The following table gives 6 crystals of four elements together with their refractive index at 589 nm and band gap, as obtained from LAK calculations run in VASP 6.6.1. The structures themselves come from an earlier relaxation with r2SCAN, not from the method used for the properties. The column with the mean atomic mass follows from the formula alone, not from the calculations.

| crystal | refractive index at 589 nm | mean atomic mass (u) | band gap (eV) |
|---|---|---|---|
| BaSrBi2O6 (Cm) | 1.5 | 74 | 0.60 |
| Ba2TiTaO6 (Fm-3m) | 1.6 | 60 | 0.00 |
| Ba2TaBiO6 (R-3) | 2.3 | 76 | 3.17 |
| Ba2TaAsO6 (Fm-3m) | 2.5 | 63 | 2.74 |
| BaSrSb2O6 (Cm) | 2.9 | 56 | 1.37 |
| Fe4Co2SiGe (P-4m2) | 3.5 | 55 | 0.00 |

Fe4Co2SiGe stands out with the highest refractive index at 589 nm in the table (3.5), while the lowest refractive index at 589 nm belongs to BaSrBi2O6 (1.5). The refractive index at 589 nm runs against the mean atomic mass here. In most pairs of crystals, the one with the higher mean atomic mass has the lower refractive index at 589 nm. One exception is worth pointing out: Ba2TaBiO6 has a higher mean atomic mass than BaSrBi2O6 (76 u against 74 u), but its refractive index at 589 nm is higher, 2.3 compared with 1.5.